### Table of band gaps for crystals of space group P3m1 that contain nitrogen

We calculated the band gaps of 6 crystals of space group P3m1 that contain nitrogen. The method was vdW-DF-cx, and the program was Quantum ESPRESSO 7.5. The results are in the table. The crystal structures had been relaxed with PBE before these calculations. No calculation was needed for the mean atomic mass. The formula fixed it.

```
crystal    mean atomic mass (u)  band gap (eV)
ScAlIn2N4                    45            0.9
TaNbN2                       75            0.0
Al4SbPN2                     36            0.0
GaInN2                       53            0.2
AlGaIn2N4                    48            0.4
YAlIn2N4                     50            0.7
```

In these crystals, the band gap did not follow the mean atomic mass in any clear way.